For 12 films that contain zinc, the mean nearest-neighbour distance and surface energy were calculated with PET-OMat-S, using UPET. The values are collected below.

| crystal | crystal structure | film | mean nearest-neighbour distance (Å) | surface energy (J/m²) |
|---|---|---|---|---|
| MgZn2N2(11-20) | P-3m1 | 8.3 Å | 2.065 | 1.54 |
| ZnS(001) | P4_2/mnm | 3.8 Å | 2.217 | 0.37 |
| Zn2SeS(10-10) | P6_3mc | 10.1 Å | 2.335 | 0.40 |
| Li2ZnSi3(11-20) | P3m1 | 4.1 Å | 2.434 | 0.73 |
| ZnCu(110) | CsCl type | 10.5 Å | 2.550 | 1.12 |
| BaZn2P2(100) | I4/mmm | 7.9 Å | 2.558 | 0.67 |
| ZnCd3Te2Se2(010) | Cm | 11.1 Å | 2.618 | 0.19 |
| SrZnCuGe2(100) | I-4m2 | 6.3 Å | 2.638 | 0.82 |
| MgZnTe2(11-20) | P3m1 | 4.4 Å | 2.643 | 0.21 |
| Mg4ZnPd(100) | C2/m | 20.2 Å | 2.768 | 0.66 |
| Hf4ZnAu(100) | C2/m | 11.4 Å | 2.885 | 2.16 |
| Hf4ZnSn(010) | C2/m | 7.3 Å | 2.906 | 1.68 |

The largest mean nearest-neighbour distance in the set belongs to Hf4ZnSn(010) at 2.906 Å, the smallest to MgZn2N2(11-20) at 2.065 Å. Sorted by mean nearest-neighbour distance, the crystals show no clear pattern in their surface energies.